For 8 films that contain molybdenum, the density of states near the Fermi level and work function were calculated with LDA, using VASP. The results are gathered in the table below. These calculations start from structures that had been relaxed with PBEsol, not with the method used for the values themselves.

<table>
<tr><th>crystal</th><th>crystal structure</th><th>film</th><th>DOS within 0.2 eV of the Fermi level (states/eV per atom)</th><th>work function (eV)</th></tr>
<tr><td>WMoSi4(100)</td><td>C2/m</td><td>15.6 Å</td><td>0.31</td><td>4.664</td></tr>
<tr><td>MoC(11-20)</td><td>–</td><td>7 Å, C at the surface</td><td>0.46</td><td>4.561</td></tr>
<tr><td>MoN(11-20)</td><td>WC type</td><td>7.1 Å</td><td>0.71</td><td>4.612</td></tr>
<tr><td>WMo3(010)</td><td>Immm</td><td>8.9 Å</td><td>0.89</td><td>4.944</td></tr>
<tr><td>W2Mo5(001)</td><td>–</td><td>11 Å, W at the surface</td><td>0.93</td><td>4.465</td></tr>
<tr><td>MoP(11-20)</td><td>WC type</td><td>8.0 Å</td><td>0.94</td><td>4.775</td></tr>
<tr><td>TaWMo(100)</td><td>Fmm2</td><td>7.9 Å</td><td>0.97</td><td>4.370</td></tr>
<tr><td>Ta2Mo(110)</td><td>–</td><td>14 Å, Mo at the surface</td><td>1.16</td><td>4.717</td></tr>
</table>

Knowing the density of states near the Fermi level of a crystal here tells us little about its work function.